The following table covers 14 crystals of space group Fmm2. It shows their calculated mean nearest-neighbour distance, phonon-limited resistivity at 300 K, lattice parameter c and lattice parameter b, obtained with r2SCAN in the unnamed code.

| crystal | mean nearest-neighbour distance (Å) | resistivity from phonons at 300 K (μΩ cm) | c (Å) | b (Å) |
|---|---|---|---|---|
| Zr3MoSi2 | 2.6915 | 40.94 | 9.220 | 8.87 |
| Zr3WSi2 | 2.6850 | 35.27 | 9.222 | 8.86 |
| ZrHfTa2Si2 | 2.6642 | 27.06 | 8.795 | 9.12 |
| ZrTa2NbSi2 | 2.6362 | 34.19 | 8.790 | 8.95 |
| ZrTa3Si2 | 2.6320 | 33.34 | 8.790 | 8.92 |
| HfTa3Si2 | 2.6224 | 34.06 | 8.772 | 8.89 |
| ZrTa2MoSi2 | 2.6113 | 46.71 | 8.748 | 8.81 |
| Ta3NbSi2 | 2.5987 | 39.37 | 8.735 | 8.74 |
| TiTa3Si2 | 2.5859 | 34.69 | 8.683 | 8.73 |
| Ta3MoSi2 | 2.5787 | 51.39 | 8.649 | 8.60 |
| Ta3WSi2 | 2.5762 | 45.39 | 8.647 | 8.60 |
| Ti3MoSi2 | 2.5524 | 41.51 | 8.643 | 8.43 |
| V3MoSi2 | 2.4675 | 71.09 | 8.137 | 8.17 |
| V3WSi2 | 2.4632 | 76.62 | 8.152 | 8.18 |

The phonon-limited resistivity at 300 K is highest for V3WSi2 (76.62 μΩ cm) and lowest for ZrHfTa2Si2 (27.06 μΩ cm). For most crystals here, the lattice parameter b and the phonon-limited resistivity at 300 K change in opposite directions. A larger lattice parameter b usually comes with a lower phonon-limited resistivity at 300 K. Zr3MoSi2 and TiTa3Si2 go against this tendency. Zr3MoSi2 has the larger lattice parameter b of the two (8.87 Å and 8.73 Å), but its phonon-limited resistivity at 300 K of 40.94 μΩ cm is higher than that of TiTa3Si2, which is 34.69 μΩ cm.